The table below lists the formation energy and volume per atom of 10 crystals that contain gallium, which we calculate with PBEsol in Quantum ESPRESSO 7.5. The mean atomic mass is not a calculated result. It follows from the formula.

| crystal | mean atomic mass (u) | formation energy (eV/atom) | volume per atom (Å³) |
|---|---|---|---|
| BaGaBO3F2 (P-62c) | 38.0 | -2.85 | 12.30 |
| ScAl2GaO6 (Pmma) | 26.5 | -2.82 | 9.37 |
| GaPO4 (C222_1) | 27.4 | -2.19 | 14.08 |
| Y3GaCu4O8 (C2/m) | 44.9 | -2.10 | 14.03 |
| Ga6Cu2As3PTe4 (Fmm2) | 82.0 | -0.26 | 24.36 |
| Ga3In3As5P (P1) | 79.9 | -0.24 | 24.84 |
| GaIn2As2P (Imm2) | 80.0 | -0.23 | 25.25 |
| GaIn3As3P (R3m) | 83.7 | -0.19 | 26.14 |
| Ga2In3Sb4As (R3m) | 104.6 | -0.10 | 30.79 |
| GaCu2IN2 (I-4m2) | 58.6 | 0.24 | 13.42 |

As a rule, where the volume per atom is larger, the mean atomic mass is higher too. One departure is seen for GaPO4, whose volume per atom of 14.08 Å³ is larger than the 13.42 Å³ of GaCu2IN2, while its mean atomic mass of 27.4 u is lower than the 58.6 u of GaCu2IN2. For volume per atom, the values run between 9.37 Å³ for ScAl2GaO6 and 30.79 Å³ for Ga2In3Sb4As. The 5 crystals that contain arsenic have a mean volume per atom of 26.28 Å³, the others one of 12.64 Å³.